**Mean nearest-neighbour distance, formation energy and density of crystals that contain tungsten from calculation**

For this numerical experiment the mean nearest-neighbour distance, formation energy and density of 19 crystals that contain tungsten were calculated with PBE+D3(BJ), using VASP 6.6.1, and the results are collected in the following table. Unlike the other columns, the mean atomic mass was not calculated but derived from the formula of each crystal.

```
crystal,structure,mean nearest-neighbour distance (Å),formation energy (eV/atom),mean atomic mass (u),density (g/cm³)
WMoC2O2,Cm,1.63,-0.22,56,8.5
Nb3WS8,Imm2,2.44,-1.10,60,5.4
ReWMo2S8,P3m1,2.40,-0.83,68,6.6
NbW3S8,Cm,2.41,-1.00,75,7.1
WMo3Te2S6,Pm,2.45,-0.76,77,6.6
NbWTeS3,P-6m2,2.53,-0.81,83,7.2
NbW3Se3S5,Cm,2.45,-0.86,87,7.8
W3SnSe4S4,Pmm2,2.48,-0.46,93,7.7
NbWSe4,Pmn2_1,2.56,-0.60,99,8.0
WMoTeSe2S,Pm,2.52,-0.57,100,8.1
WMo3Te2Se6,Pm,2.56,-0.52,100,7.9
W3MoSe8,Pm,2.55,-0.48,107,8.7
NbW3Te4S4,R3m,2.52,-0.54,107,8.5
ReWSnSe6,Cm,2.58,-0.21,107,8.3
NbW3Te4Se2S2,Pm,2.55,-0.45,115,8.8
NbW3Te4Se3S,Pm,2.58,-0.40,119,9.0
VWMo2Te8,Pm,2.71,-0.23,121,8.4
W2TeSe3,Pmn2_1,2.57,-0.42,122,9.6
W2Te3Se,P-6m2,2.68,-0.17,138,9.9
```

On the whole, the density is higher where the mean atomic mass is higher, even if not every pair of crystals follows this pattern. An exception to the trend appears when W3SnSe4S4 is compared with WMoC2O2. The mean atomic mass of W3SnSe4S4, 93 u, is higher than that of WMoC2O2, 56 u, and still its density is lower, 7.7 g/cm³ against 8.5 g/cm³. The lower density of W3SnSe4S4 compared with WMoC2O2 comes despite its heavier atoms. It follows from the volume per atom, which is 20.12 Å³ for W3SnSe4S4 and only 10.89 Å³ for WMoC2O2, and since density is mass over volume per atom, this is the whole explanation. If only the 11 crystals that contain selenium are considered, the average density is 8.5 g/cm³, whereas the other crystals give an average of 7.3 g/cm³. Of all the crystals listed, W2Te3Se shows the highest density (9.9 g/cm³) and Nb3WS8 the lowest (5.4 g/cm³).